### Crystals of space group P2/m that contain nitrogen: calculated lattice parameter b, maximum atomic spin moment, density and lattice parameter a

For 7 crystals of space group P2/m that contain nitrogen, the lattice parameter b, maximum atomic spin moment, density and lattice parameter a were calculated with PBEsol in VASP 6.6.1 and are given in the table.

```
crystal	b (Å)	max. spin moment of an atom (μB)	density (g/cm³)	a (Å)
HfV7N8	2.926	0.513	7.6	5.097
TiCr2MoN4	2.963	2.281	7.0	4.985
ZrTi2CrN4	3.043	1.780	6.3	5.178
HfTiNbVN4	3.053	0.552	8.8	5.268
ZrTiCr2N4	3.065	2.228	6.5	4.998
Hf2VN3	3.108	1.216	11.7	5.402
Zr2Hf3CrN6	3.158	0.003	10.7	5.444
```

A larger lattice parameter a mostly goes with a larger lattice parameter b in this table. ZrTi2CrN4 and ZrTiCr2N4 are one exception to this tendency: ZrTi2CrN4 has the larger lattice parameter a (5.178 Å against 4.998 Å), yet its lattice parameter b is smaller (3.043 Å against 3.065 Å). The lattice parameter b ranges from 2.926 Å for HfV7N8 to 3.158 Å for Zr2Hf3CrN6. Crystals that contain zirconium, 3 in number, have a mean lattice parameter b of 3.089 Å, while the rest average 3.013 Å.